The values in the following table are defect formation energy and maximum gap near the Fermi level for 12 gallium vacancies in crystals that contain phosphorus, all computed with PBEsol in VASP 6.6.1.

| crystal | crystal structure | defect | defect formation energy (eV) | max. gap near the Fermi level (eV) |
|---|---|---|---|---|
| GaInP2 | R3m | Ga vacancy, cell of 27 atoms | 3.08 | 0.436 |
| Al3Ga2As2P3 | Cm | Ga vacancy (next to 2 As and 2 P), cell of 29 atoms | 4.10 | 1.133 |
| Ga5As4P | R3m | Ga vacancy (site 4 of 5), cell of 29 atoms | 3.14 | 0.269 |
| AlGa4AsP4 | Cm | Ga vacancy (site 3 of 4), cell of 29 atoms | 4.37 | 1.317 |
| Ga5InP6 | Cm | Ga vacancy (site 3 of 3), cell of 35 atoms | 4.32 | 1.305 |
| AlGa4As4P | Cm | Ga vacancy (site 4 of 4), cell of 29 atoms | 3.76 | 0.912 |
| Ga3InP4 | R3m | Ga vacancy (site 3 of 3), cell of 31 atoms | 4.14 | 0.926 |
| Al2GaAs2P | P3m1 | Ga vacancy, cell of 23 atoms | 3.42 | 0.960 |
| GaP | wurtzite | Ga vacancy, cell of 35 atoms | 4.20 | 1.138 |
| GaInAsP | Pmm2 | Ga vacancy (site 2 of 3), cell of 23 atoms | 3.78 | 0.279 |
| Ga2InAsP2 | Imm2 | Ga vacancy, cell of 29 atoms | 3.80 | 0.673 |
| AlGaInP3 | C2 | Ga vacancy (site 1 of 2), cell of 35 atoms | 4.18 | 0.691 |

Crystals with a higher defect formation energy tend to have a larger maximum gap near the Fermi level as well, though not in every case. The tendency does not hold for the Ga vacancy in Ga2InAsP2 and the Ga vacancy in Al2GaAs2P. Although the Ga vacancy in Ga2InAsP2 has the higher defect formation energy, 3.80 eV compared with 3.42 eV, its maximum gap near the Fermi level of 0.673 eV is smaller than the 0.960 eV of the Ga vacancy in Al2GaAs2P. The Ga vacancy in AlGa4AsP4 has the highest defect formation energy here, at 4.37 eV, and the Ga vacancy in GaInP2 the lowest, at 3.08 eV.

Here the defects carry no charge, and the energies assume that atoms are exchanged with the pure elements.